For this exercise, the band gaps of 9 crystals of space group R-3 were calculated with PBEsol, using Quantum ESPRESSO, and collected in the table below. Before these calculations, the crystal structures had been relaxed with PBE. The mean atomic mass needed no calculation of the kind described above, since it followed from the formula alone.

| crystal | band gap (eV) | mean atomic mass (u) |
|---|---|---|
| LaIrPb2O6 | 0.00 | 84 |
| MgRuO3 | 0.00 | 35 |
| ZnSnO3 | 1.22 | 46 |
| CaPtB2O6 | 2.17 | 35 |
| MgSnB2O6 | 3.52 | 26 |
| SrSnB2O6 | 3.52 | 32 |
| ZnSiO3 | 3.53 | 28 |
| CaSnB2O6 | 3.61 | 28 |
| Ba2CdB6O12 | 4.21 | 31 |

- Along the series MgSnB2O6 3.52 eV, CaSnB2O6 3.61 eV, SrSnB2O6 3.52 eV, where one element moved down its group, the band gap showed no steady trend.
- The table showed a tendency for the mean atomic mass to be lower in crystals whose band gap was larger.
- Comparing Ba2CdB6O12 with MgSnB2O6 gave a counterexample. The band gap of Ba2CdB6O12, 4.21 eV, was larger than that of MgSnB2O6, 3.52 eV, whereas its mean atomic mass, 31 u, was higher than the 26 u found for MgSnB2O6.
- We split the table into the 5 crystals that contain boron and the others. The mean band gap was 3.41 eV for the first group and 1.19 eV for the second.